Using UPET 0.3.1 with PET-MAD-S 1.6, we calculated the elastic constant C12 and elastic constant C33 of 13 crystals that contain hafnium, and the results are collected in the table.

| crystal | C12 (GPa) | C33 (GPa) |
|---|---|---|
| BaHfGeCl (R3m) | 46 | 75.10 |
| SrHfS3 (P3m1) | 85 | 76.81 |
| Hf6Ta (I4/mmm) | 54 | 88.98 |
| BaHfZn2 (P4/mmm) | 49 | 89.63 |
| HfSi2Ge2C (P3m1) | 69 | 174.60 |
| HfZn2AuPd4 (R-3m) | 133 | 197.88 |
| ZrHf2AsC (R3m) | 58 | 240.15 |
| HfS (WC type) | 76 | 310.01 |
| Zr2Hf3N5 (R-3m) | 117 | 342.82 |
| HfGe5N8 (R-3m) | 131 | 440.47 |
| HfO2 (P4_2/mnm) | 193 | 461.34 |
| HfTi3C4 (P4/mmm) | 129 | 489.57 |
| HfTaNb2N4 (P-6m2) | 163 | 572.01 |

- In general, a higher elastic constant C12 goes with a higher elastic constant C33 in this table.
- SrHfS3 and ZrHf2AsC run against this tendency: SrHfS3 has the higher elastic constant C12 of the two (85 GPa against 58 GPa), yet its elastic constant C33 is lower (76.81 GPa against 240.15 GPa).
- HfZn2AuPd4 is another exception: its elastic constant C12 is higher than that of Zr2Hf3N5 (133 GPa vs. 117 GPa), yet its elastic constant C33 is lower (197.88 GPa vs. 342.82 GPa).

Not all of these crystals need be makeable, and calculations of this kind do not decide that. Some exist only on paper.